This table covers 8 crystals of space group P4/mmm. It shows transverse speed of sound and elastic constant C11. Each value is a SevenNet-0 result from SevenNet 0.13.0.

\begin{tabular}{lrr}
\hline
crystal & transverse speed of sound (km/s) & C11 (GPa) \\
\hline
ZrHfCO & 3.3 & 404 \\
SrCaHf2O6 & 3.6 & 342 \\
CoCuMo2 & 2.0 & 312 \\
TaCo2Ru & 2.2 & 308 \\
La3Al2FeO9 & 3.9 & 307 \\
Ca2SnPbO6 & 3.3 & 211 \\
Al4Ni3Ru & 2.5 & 202 \\
MgZnS2 & 3.2 & 132 \\
\hline
\end{tabular}

- The highest transverse speed of sound belongs to La3Al2FeO9 (3.9 km/s). The lowest transverse speed of sound belongs to CoCuMo2 (2.0 km/s).
- No clear link between elastic constant C11 and transverse speed of sound appears here.
- Split the table in two. The 4 crystals that contain oxygen average 3.5 km/s in transverse speed of sound, the others 2.5 km/s.
- A similar elastic constant C11 does not mean a similar transverse speed of sound. CoCuMo2 and La3Al2FeO9 show this: 312 GPa and 307 GPa, but 2.0 km/s and 3.9 km/s.

Calculations of this kind do not show whether all of these crystals can be made. Some exist only on paper.